# Table of formation energy and volume per atom for crystals that contain oxygen

The table below contains 13 crystals that contain oxygen, together with their formation energy and volume per atom as calculated in VASP 6.6.1 with PBEsol.

```
crystal             formation energy (eV/atom)  volume per atom (Å³)
LiLaTi2O6 (I-42m)                        −3.14                  11.1
LuScAl2O6 (Fm-3m)                        −3.13                   9.5
Ca2NbAlO6 (P4/mmm)                       −3.05                  11.5
LaScAlInO6 (I-4)                         −2.90                  11.4
K2SrTa2O7 (I4/mmm)                       −2.84                  14.3
Rb2Zr2O5 (P4/mmm)                        −2.78                  16.5
SrZrSnPbO6 (I-4)                         −2.47                  13.6
Mg2TiMnO6 (P4/mmm)                       −2.22                  10.4
Sr3NiO4 (Pm-3m)                          −2.03                  15.3
NaO (P-62m)                              −1.12                  12.3
Cd3Pb5O8 (Imm2)                          −0.98                  19.3
SnPbSeO2 (I4mm)                          −0.95                  17.5
Cs3CuO (P6_3/mmc)                        −0.45                  37.3
```

The formation energy broadly follows the volume per atom: where the volume per atom is larger, the formation energy is mostly higher too. An exception is found in Rb2Zr2O5 and NaO: although the volume per atom of Rb2Zr2O5 is larger (16.5 Å³ against 12.3 Å³), its formation energy is lower than that of NaO (−2.78 eV/atom against −1.12 eV/atom).